Calculated minimum direct gaps of crystals of space group C2/c

The following table contains minimum direct gaps for 9 crystals of space group C2/c. The values were calculated with GPAW at the PBE level. The calculations were performed on structures previously relaxed at the PBEsol level. The mean atomic mass is not a result of the calculations but follows directly from the formula.

```
crystal  minimum direct gap (eV)  mean atomic mass (u)
TaAlO4                     3.377                 45.32
Al2O3                      4.726                 20.39
LiNbO3                     3.699                 29.57
YTaO4                      4.151                 55.64
Li2TiO3                    2.561                 18.29
NaVO3                      3.245                 24.39
Li2PbO3                    1.321                 44.85
FeP4                       1.006                 35.95
In2O3                      1.341                 55.53
```

The largest minimum direct gap in the table is found for Al2O3 (4.726 eV), the smallest for FeP4 (1.006 eV). No systematic connection is found between the mean atomic mass and the minimum direct gap of the crystals listed. Although TaAlO4 and Li2PbO3 have almost equal mean atomic masses, 45.32 u and 44.85 u, their minimum direct gaps are clearly different, at 3.377 eV and 1.321 eV.